# Mean nearest-neighbour distance and density of states near the Fermi level calculated for films with (10-10) faces

The table below gives mean nearest-neighbour distance and density of states near the Fermi level for 17 films with (10-10) faces. All values were obtained from PBEsol calculations carried out in the unnamed code.

| crystal | crystal structure | film | mean nearest-neighbour distance (Å) | DOS within 0.2 eV of the Fermi level (states/eV per atom) |
|---|---|---|---|---|
| Ti3In3Ir2(10-10) | P-62m | 12.6 Å | 2.65 | 0.6 |
| Ru(10-10) | – | 12 Å, Ru at the surface | 2.61 | 1.1 |
| Ti2Ga(10-10) | P6_3/mmc | 3.9 Å | 2.58 | 2.1 |
| Nb2Al3Cu(10-10) | P6_3/mmc | 8.8 Å | 2.58 | 0.6 |
| NiRu4(10-10) | – | 12 Å, Ni at the surface | 2.56 | 1.2 |
| Zn2Ag(10-10) | P6_3/mmc | 8.8 Å | 2.56 | 0.4 |
| FePd(10-10) | R-3m | 3.9 Å | 2.46 | 0.9 |
| BaCu4As2(10-10) | R-3m | 3.6 Å | 2.46 | 0.4 |
| Zr2InC(10-10) | P6_3/mmc | 11.5 Å | 2.45 | 0.6 |
| Zr2AlC(10-10) | P6_3/mmc | 8.5 Å | 2.38 | 0.6 |
| CrFe2(10-10) | – | 10 Å, Fe at the surface | 2.36 | 1.1 |
| TaNbC2(10-10) | P-3m1 | 10.8 Å | 2.19 | 0.4 |
| Zr2HfN3(10-10) | P-3m1 | 11.1 Å | 2.16 | 0.4 |
| WMoN2(10-10) | P-3m1 | 9.8 Å | 2.11 | 0.5 |
| Ta3Mo9C4N8(10-10) | – | 7 Å, C at the surface | 2.10 | 0.5 |
| Mo2C(10-10) | P-31m | 9.0 Å | 2.05 | 0.9 |
| Cr2N(10-10) | P-31m | 4.1 Å | 1.88 | 1.4 |

Of all entries, Ti3In3Ir2(10-10) shows the largest mean nearest-neighbour distance and Cr2N(10-10) the smallest, at 2.65 Å and 1.88 Å respectively. No systematic connection between the density of states near the Fermi level and the mean nearest-neighbour distance is apparent in these results.